Shear modulus, maximum zone-centre phonon frequency without LO shift and mean nearest-neighbour distance for crystals of space group Pmm2

For a first look at crystals of space group Pmm2, the table shows the shear modulus, maximum zone-centre phonon frequency without LO shift and mean nearest-neighbour distance of 9 of them, as calculated with PET-OMat-S in UPET 0.3.1.

```json
[
  {"crystal": "Fe3Ni4Pd2Pt3", "shear modulus (GPa)": 83, "max. phonon at Γ, no LO shift (cm⁻¹)": 253.44, "mean nearest-neighbour distance (Å)": 2.5743},
  {"crystal": "Al8As7P", "shear modulus (GPa)": 40, "max. phonon at Γ, no LO shift (cm⁻¹)": 410.78, "mean nearest-neighbour distance (Å)": 2.4576},
  {"crystal": "MnIrB4", "shear modulus (GPa)": 148, "max. phonon at Γ, no LO shift (cm⁻¹)": 909.75, "mean nearest-neighbour distance (Å)": 1.8934},
  {"crystal": "Cu2AgSn", "shear modulus (GPa)": 25, "max. phonon at Γ, no LO shift (cm⁻¹)": 184.54, "mean nearest-neighbour distance (Å)": 2.7487},
  {"crystal": "MnCoNi3Pt3", "shear modulus (GPa)": 90, "max. phonon at Γ, no LO shift (cm⁻¹)": 245.47, "mean nearest-neighbour distance (Å)": 2.5858},
  {"crystal": "Al4SbAs3", "shear modulus (GPa)": 37, "max. phonon at Γ, no LO shift (cm⁻¹)": 364.64, "mean nearest-neighbour distance (Å)": 2.5102},
  {"crystal": "Cu3Ag3GeSn", "shear modulus (GPa)": 21, "max. phonon at Γ, no LO shift (cm⁻¹)": 184.06, "mean nearest-neighbour distance (Å)": 2.7134},
  {"crystal": "RuMoSiGe", "shear modulus (GPa)": 61, "max. phonon at Γ, no LO shift (cm⁻¹)": 329.77, "mean nearest-neighbour distance (Å)": 2.5729},
  {"crystal": "TaNiSi2", "shear modulus (GPa)": 49, "max. phonon at Γ, no LO shift (cm⁻¹)": 451.21, "mean nearest-neighbour distance (Å)": 2.4037}
]
```

The mean nearest-neighbour distance runs from 1.8934 Å for MnIrB4 up to 2.7487 Å for Cu2AgSn. Crystals with a larger mean nearest-neighbour distance mostly have a lower maximum zone-centre phonon frequency without LO shift. Cu2AgSn and Cu3Ag3GeSn go against this. With 2.7487 Å, Cu2AgSn has the larger mean nearest-neighbour distance (for Cu3Ag3GeSn it is 2.7134 Å), but the maximum zone-centre phonon frequency without LO shift of Cu2AgSn, 184.54 cm⁻¹, is higher than that of Cu3Ag3GeSn, 184.06 cm⁻¹.